This table gives calculated values of the volume per atom and density for 10 crystals that contain tungsten. The calculations used PET-OMAD-S and were carried out in UPET 0.3.1. The mean atomic mass requires no calculation of the crystal, since it is fixed by the chemical formula.

| crystal | volume per atom (Å³) | density (g/cm³) | mean atomic mass (u) |
|---|---|---|---|
| AlWS4 (Cmmm) | 18.6 | 5.1 | 57 |
| WAs2 (I4/mmm) | 18.2 | 10.1 | 111 |
| NbW7 (Pm-3) | 16.2 | 17.7 | 172 |
| Al3W2 (Fmmm) | 15.2 | 9.8 | 90 |
| TaWSi2Ge2 (F222) | 14.6 | 10.7 | 94 |
| WMoTeO9 (P3m1) | 14.0 | 5.5 | 46 |
| CrW2O9 (P-3m1) | 13.0 | 6.0 | 47 |
| TaWCO (P3m1) | 12.5 | 13.1 | 98 |
| SrCaW2O6 (P4/mmm) | 12.4 | 7.9 | 59 |
| Zr3HfWC5 (R3m) | 12.0 | 9.6 | 70 |

The table shows a tendency for the mean atomic mass to increase along with the density, such that crystals with a higher density mostly have a higher mean atomic mass. TaWSi2Ge2 and WAs2 do not follow the tendency. The density is 10.7 g/cm³ for TaWSi2Ge2 and 10.1 g/cm³ for WAs2, so higher for TaWSi2Ge2, while the mean atomic mass of TaWSi2Ge2 (94 u) is lower than that of WAs2 (111 u). WAs2 has heavier atoms than TaWSi2Ge2 and is nevertheless less dense. The explanation lies in the volume per atom, which is 18.2 Å³ for WAs2 and 14.6 Å³ for TaWSi2Ge2, since density is the ratio of mean atomic mass to volume per atom.